# Crystals that contain sulfur: calculated band gap, Poisson's ratio and Debye temperature

The following values of band gap, Poisson's ratio and Debye temperature for 13 crystals that contain sulfur are calculated, not measured. The calculations used PBEsol as implemented in the unnamed plane-wave code.

<table>
<tr><th>crystal</th><th>structure</th><th>band gap (eV)</th><th>Poisson's ratio</th><th>elastic Debye temperature (K)</th></tr>
<tr><td>InAgSeS</td><td>P3m1</td><td>0.00</td><td>0.395</td><td>199</td></tr>
<tr><td>In4SeS3</td><td>Pm-3m</td><td>0.00</td><td>0.391</td><td>191</td></tr>
<tr><td>InAg2BS4</td><td>I-4</td><td>0.96</td><td>0.384</td><td>249</td></tr>
<tr><td>In2SeS</td><td>P4/mmm</td><td>0.00</td><td>0.350</td><td>216</td></tr>
<tr><td>Mg2ZnHgTe2S2</td><td>Fmm2</td><td>0.91</td><td>0.345</td><td>205</td></tr>
<tr><td>Al2Cu2TeS3</td><td>C2</td><td>1.14</td><td>0.321</td><td>341</td></tr>
<tr><td>Cd3Se2S</td><td>Immm</td><td>0.00</td><td>0.305</td><td>266</td></tr>
<tr><td>Sn3PbSeS3</td><td>P4/mmm</td><td>0.00</td><td>0.278</td><td>257</td></tr>
<tr><td>Cu2B2SeS3</td><td>C2</td><td>1.45</td><td>0.277</td><td>502</td></tr>
<tr><td>Ga4SiGeS2</td><td>I-4</td><td>1.03</td><td>0.265</td><td>345</td></tr>
<tr><td>KCrS2</td><td>R-3m</td><td>0.93</td><td>0.248</td><td>414</td></tr>
<tr><td>Ge3Sn3Te3SeS2</td><td>Cm</td><td>0.19</td><td>0.231</td><td>245</td></tr>
<tr><td>AlGaS5</td><td>I-4</td><td>2.03</td><td>0.147</td><td>365</td></tr>
</table>

Of the crystals listed, InAgSeS has the highest Poisson's ratio (0.395) and AlGaS5 the lowest (0.147). Crystals with a higher Poisson's ratio generally have a lower Debye temperature, though not without exception. Al2Cu2TeS3 and Ge3Sn3Te3SeS2 run against this trend. The Poisson's ratio of Al2Cu2TeS3 is higher (0.321 versus 0.231), while its Debye temperature is higher (341 K versus 245 K). InAg2BS4 and Mg2ZnHgTe2S2 also run against the trend: InAg2BS4 has the higher Poisson's ratio (0.384 against 0.345), yet its Debye temperature of 249 K is higher than that of Mg2ZnHgTe2S2 (205 K). The Poisson's ratio of Sn3PbSeS3, 0.278, is close to that of Cu2B2SeS3, 0.277. Their Debye temperature, however, is quite different, at 257 K and 502 K. Among the 4 crystals that contain indium, the Poisson's ratio averages 0.380. Among the remaining crystals it averages 0.269.

As is usual for PBEsol, the calculated band gaps are likely to be smaller than those measured. Whether each of these crystals can actually be made is not settled by such calculations. Some are known only on paper.